# Data set: density of states near the Fermi level and surface energy of films with (010) faces

Here we report the density of states near the Fermi level and surface energy for 12 films with (010) faces, all calculated with r2SCAN using VASP.

| crystal | crystal structure | film | DOS within 0.2 eV of the Fermi level (states/eV per atom) | surface energy (J/m²) |
|---|---|---|---|---|
| NiSb2(010) | Pnnm | 15.7 Å | 0.443 | 0.84 |
| TiSi(010) | Cmmm | 8.3 Å | 0.751 | 1.19 |
| MoP2(010) | Cmc2_1 | 11.1 Å | 0.220 | 1.38 |
| TiAl2(010) | Pmmn | 3.7 Å | 1.237 | 1.64 |
| NiPdSiGe(010) | Pmc2_1 | 11.8 Å | 0.462 | 1.72 |
| TiSiGe(010) | Fdd2 | 8.6 Å | 0.677 | 1.83 |
| Nb4As3P(010) | Cm | 6.8 Å | 0.374 | 2.14 |
| Nb2AsP(010) | Imm2 | 5.1 Å | 0.915 | 2.65 |
| TaW(010) | Cmme | 4.6 Å | 1.234 | 3.00 |
| TaNbN2(010) | Pmm2 | 13.2 Å | 0.333 | 3.32 |
| Ta3WMo2(010) | Amm2 | 9.6 Å | 0.946 | 3.49 |
| Ta3NbC4(010) | C2/m | 4.7 Å | 0.539 | 3.53 |

The surface energy and the density of states near the Fermi level show no clear relation in this table.